## Results for films with (11-20) faces that contain phosphorus: work function and density of states near the Fermi level

Below are 9 films with (11-20) faces that contain phosphorus with their work function and density of states near the Fermi level, as calculated in the unnamed plane-wave code with PBEsol.

```json
[
  {"crystal": "Ta6SiAs2P3(11-20)", "crystal structure": "–", "film": "10 Å, Si at the surface", "work function (eV)": 4.33, "DOS within 0.2 eV of the Fermi level (states/eV per atom)": 0.515},
  {"crystal": "Ta10B3P5C2(11-20)", "crystal structure": "–", "film": "8 Å, C at the surface", "work function (eV)": 4.26, "DOS within 0.2 eV of the Fermi level (states/eV per atom)": 0.547},
  {"crystal": "ScP(11-20)", "crystal structure": "P6_3/mmc", "film": "7.4 Å", "work function (eV)": 4.23, "DOS within 0.2 eV of the Fermi level (states/eV per atom)": 0.104},
  {"crystal": "TiWPC(11-20)", "crystal structure": "R3m", "film": "7.8 Å", "work function (eV)": 4.39, "DOS within 0.2 eV of the Fermi level (states/eV per atom)": 0.585},
  {"crystal": "Ta2BP(11-20)", "crystal structure": "–", "film": "8 Å, B at the surface", "work function (eV)": 4.48, "DOS within 0.2 eV of the Fermi level (states/eV per atom)": 0.562},
  {"crystal": "MoP(11-20)", "crystal structure": "WC type", "film": "9.6 Å", "work function (eV)": 4.60, "DOS within 0.2 eV of the Fermi level (states/eV per atom)": 0.899},
  {"crystal": "Ta10Al2B3P5(11-20)", "crystal structure": "–", "film": "8 Å, Al at the surface", "work function (eV)": 4.74, "DOS within 0.2 eV of the Fermi level (states/eV per atom)": 0.625},
  {"crystal": "AlGaPN(11-20)", "crystal structure": "R3m", "film": "5.1 Å", "work function (eV)": 4.57, "DOS within 0.2 eV of the Fermi level (states/eV per atom)": 0.340},
  {"crystal": "VP(11-20)", "crystal structure": "NiAs type", "film": "12.4 Å", "work function (eV)": 4.49, "DOS within 0.2 eV of the Fermi level (states/eV per atom)": 0.771}
]
```

In terms of density of states near the Fermi level, ScP(11-20) sits at the low end with 0.104 states/eV per atom and MoP(11-20) at the high end with 0.899 states/eV per atom. There is a rough trend that the density of states near the Fermi level is higher where the work function is larger. AlGaPN(11-20) and TiWPC(11-20) go the other way. Although the work function of AlGaPN(11-20) (4.57 eV) is larger than that of TiWPC(11-20) (4.39 eV), the density of states near the Fermi level of AlGaPN(11-20) (0.340 states/eV per atom) is lower than that of TiWPC(11-20) (0.585 states/eV per atom).